**Density, lattice parameter a and formation energy: calculated values for crystals of space group P3m1 that contain sulfur**

This table gives calculated values of the density, lattice parameter a and formation energy for 8 crystals of space group P3m1 that contain sulfur, obtained with PBE+D3(BJ) in VASP 6.6.1. The mean atomic masses are determined by the formulas, not by the calculations. These calculations say nothing about whether each crystal can be made. Some of the crystals exist only on paper.

```
crystal      mean atomic mass (u)  density (g/cm³)   a (Å)  formation energy (eV/atom)
ZrW3Se5S3                   94.48            7.896  3.3179                      −0.788
NbW3Se2S6                   82.89            7.549  3.2206                      −0.895
Nb2Mo2Se5S3                 72.40            6.165  3.2988                      −0.859
Ta2Mo2SeS7                  71.43            6.457  3.2420                      −1.016
TaMo3Se2S6                  68.26            6.218  3.2199                      −0.954
Mo3SnSe3S5                  66.98            5.776  3.3076                      −0.626
Ge4TeSe3S4                  65.27            5.117  3.5048                      −0.204
Ge4SeS7                     49.49            4.170  3.4313                      −0.313
```

Crystals with a higher formation energy tend to have a larger lattice parameter a. Compare NbW3Se2S6 (formation energy −0.895 eV/atom, lattice parameter a 3.2206 Å) with Ta2Mo2SeS7 (formation energy −1.016 eV/atom, lattice parameter a 3.2420 Å). The formation energy is higher for NbW3Se2S6, but the lattice parameter a is smaller, contrary to the tendency. The lattice parameter a is largest for Ge4TeSe3S4 (3.5048 Å) and smallest for TaMo3Se2S6 (3.2199 Å).